Using VASP 6.6.1 with r2SCAN+rVV10, the effective hole mass and volume per atom were calculated for 12 crystals of space group R-3m, and the table below presents them side by side. Unlike the other columns, the mean atomic mass is not computed from the calculations. It is fixed by the formula alone.

```
crystal	hole mass (mₑ)	volume per atom (Å³)	mean atomic mass (u)
Bi2Te3	0.17	35.11	160.15
SnSb2Te4	0.12	32.69	124.66
SnPbBr4	2.83	34.33	107.59
LiYTe2	0.40	28.51	87.76
NaCuI2	1.11	27.33	85.08
SnPbCl4	2.21	29.41	77.95
LiYSe2	0.68	22.85	63.45
GaInN2	0.60	10.96	53.14
ScInN2	0.42	12.00	46.95
NiCl2	1.18	19.52	43.20
Al4C3	0.75	11.39	20.57
B	0.27	7.21	10.81
```

Of all the crystals in the table, SnPbBr4 has the largest effective hole mass, at 2.83 mₑ, whereas SnSb2Te4 has the smallest effective hole mass, at 0.12 mₑ. No clear trend emerges when the mean atomic mass is set against the effective hole mass for the crystals listed here. Averaged over the 3 crystals that contain tin, the effective hole mass comes to 1.72 mₑ. The remaining crystals give a mean of 0.62 mₑ.